Calculations with PBEsol in GPAW 26.7.0 gave the defect formation energy and gap between filled and empty levels of 10 point defects in crystals that contain silicon, which are listed in the table.

| crystal | crystal structure | defect | defect formation energy (eV) | gap between filled and empty levels (eV) |
|---|---|---|---|---|
| SiGe3Sn2N8 | Pm | Ge vacancy (site 3 of 3), cell of 27 atoms | 9.2 | 0.187 |
| Si7SnC8 | Cm | Si vacancy (site 5 of 7), cell of 31 atoms | 7.4 | 0.152 |
| Mg2SiGeN4 | P2_1 | Mg vacancy (site 2 of 2), cell of 31 atoms | 6.6 | 0.000 |
| SiC | P3m1 | C vacancy (site 5 of 5), cell of 39 atoms | 3.8 | 0.154 |
| Si4SnC5 | P3m1 | Si-on-C antisite (site 4 of 5), cell of 40 atoms | 3.6 | 0.274 |
| HfSi2GeO8 | Pmm2 | Ge-on-Si antisite (site 2 of 4), cell of 24 atoms | 3.2 | 2.682 |
| Si2GeN4 | P2_1/m | Ge-on-Si antisite (site 1 of 2), cell of 28 atoms | 2.5 | 3.475 |
| Si3Ge | Imm2 | Si vacancy (next to 1 Ge and 3 Si), +1% biaxial strain in the (010) plane, cell of 31 atoms | 2.3 | 0.027 |
| Si | diamond | H interstitial, cell of 33 atoms | 1.4 | 0.000 |
| SiGe11 | Cm | Si-on-Ge antisite (site 3 of 11), cell of 36 atoms | 0.0 | 0.182 |

No clear relation between the defect formation energy and the gap between filled and empty levels appeared in this table. The defect energies assumed neutral defects and exchange of atoms with the pure elements.